Below you will find 12 crystals of three elements. Their Fermi velocity and density of states near the Fermi level were calculated with LDA, and Elk was the program used. Before these calculations, the crystal structures had been relaxed with PBEsol. Strictly speaking, the mean atomic mass is not a result of these calculations but a value that follows from the formula.

| crystal | structure | mean atomic mass (u) | mean Fermi velocity (×10⁵ m/s) | DOS within 0.2 eV of the Fermi level (states/eV per atom) |
|---|---|---|---|---|
| LaCo2Si | R-3m | 71.22 | 2.60 | 0.8 |
| TiTaC | P3m1 | 80.28 | 2.70 | 1.0 |
| NbVN2 | P-6m2 | 42.97 | 3.24 | 0.3 |
| PdMoSi2 | P4/mmm | 64.64 | 3.94 | 0.6 |
| Ti2CN | P-6m2 | 30.44 | 4.50 | 0.4 |
| Li2HfTa | Pmm2 | 93.33 | 4.54 | 0.6 |
| NbMoN2 | Pmm2 | 54.22 | 4.56 | 0.4 |
| InPbSe2 | P4/mmm | 119.99 | 5.93 | 0.3 |
| Na2AlIn | F-43m | 46.95 | 6.55 | 0.2 |
| TaWC | P3m1 | 125.60 | 6.72 | 0.3 |
| Li2GaRh | F-43m | 46.63 | 7.72 | 0.3 |
| Al2PN | R-3m | 24.74 | 8.35 | 0.2 |

One trend stands out: when the density of states near the Fermi level is higher, the Fermi velocity is in most cases lower. Looking closely, Li2HfTa and NbVN2 do not fit the pattern. The density of states near the Fermi level is 0.6 states/eV per atom for Li2HfTa and 0.3 states/eV per atom for NbVN2, while the Fermi velocity is 4.54 ×10⁵ m/s for Li2HfTa and 3.24 ×10⁵ m/s for NbVN2, so the Fermi velocity of Li2HfTa is higher. A quick scan shows that the Fermi velocity ranges from 2.60 ×10⁵ m/s for LaCo2Si up to 8.35 ×10⁵ m/s for Al2PN.